**Change in volume per atom, distance to the site's neighbours, maximum atomic spin moment and maximum gap near the Fermi level of point defects in crystals that contain oxygen**

VASP 6.6.1 calculations with PBEsol gave the change in volume per atom, distance to the site's neighbours, maximum atomic spin moment and maximum gap near the Fermi level of the 9 point defects in crystals that contain oxygen set out in the table.

```
crystal,crystal structure,defect,change in volume (%),mean distance to neighbours (Å),max. spin moment of an atom (μB),max. gap near the Fermi level (eV)
YTaO4,C2/c,"Mg-doped, cell of 24 atoms",-1.7,2.335,0.11,3.92
ScAl2InO6,R3,"Ti-doped, cell of 40 atoms",-0.6,2.058,0.76,3.57
InGaZnO4,R3m,25% N,1.4,2.162,0.58,0.37
YAgO2,P6_3/mmc,"N-doped, cell of 32 atoms",0.3,2.221,0.40,2.24
ScZnGaO4,R3m,"P-doped, cell of 28 atoms",4.5,2.455,0.32,0.69
NaScO2,R-3m,"Pb-doped, cell of 28 atoms",3.6,2.327,0.24,2.14
Mg2ZnO3,I4/mmm,"6.67% N, +0.75% biaxial strain in the (001) plane",0.6,2.094,0.27,2.02
ScBO3,R-3c,"Ni-doped, cell of 40 atoms",2.2,1.738,1.69,2.55
Ba2H3NO6,P-62m,"La-doped, cell of 24 atoms",-6.7,2.708,0.22,3.05
```

The maximum gap near the Fermi level is largest for Mg-doped YTaO4 (3.92 eV) and smallest for InGaZnO4 with 25% N (0.37 eV). On the whole, crystals with a larger change in volume per atom have a smaller maximum gap near the Fermi level. The tendency is not without exceptions. It does not hold for Pb-doped NaScO2 against InGaZnO4 with 25% N: change in volume per atom 3.6 % against 1.4 %, but maximum gap near the Fermi level 2.14 eV against 0.37 eV, so the maximum gap near the Fermi level of Pb-doped NaScO2 is larger. Splitting the table, the 3 crystals that contain zinc average 1.03 eV in maximum gap near the Fermi level, and the rest average 2.91 eV.